**Computed bulk modulus and effective electron mass across crystals that contain bromine**

We report here the bulk modulus and effective electron mass of 15 crystals that contain bromine. Each value comes from a PBE calculation run in VASP.

```
crystal      structure  bulk modulus (GPa)  electron mass (mₑ)
Mg2PBr            P3m1                47.2                0.21
Cs2AlAgBr6       Fm-3m                22.4                0.21
LiAg3Br4          C2/m                33.5                0.23
Cs2AgSbBr6       Fm-3m                21.2                0.27
Cs2CaZnBr6       Fm-3m                23.3                0.32
Cs2Ca2Br5Cl     I4/mmm                20.3                0.35
Cs2Li2Br3Cl       P4mm                14.5                0.38
NaLiBrCl           R3m                24.6                0.39
KSrBr3          P4/mbm                17.2                0.39
CsLiBrCl        P4/nmm                15.3                0.40
CsRbSnBr6        F-43m                 8.4                0.42
Li4BrCl3          R-3m                30.3                0.45
Na3LiBr2Cl2       Cmm2                16.5                0.45
Na4BrF3          Pm-3m                31.1                0.48
NaScPBr            R3m                35.4                1.59
```

For these crystals, knowing the bulk modulus says little about the effective electron mass. Of all entries, CsRbSnBr6 shows the lowest bulk modulus, 8.4 GPa, and Mg2PBr the highest, 47.2 GPa.

These calculations say nothing about whether all of the crystals can be made, and some of them have so far been described only on paper.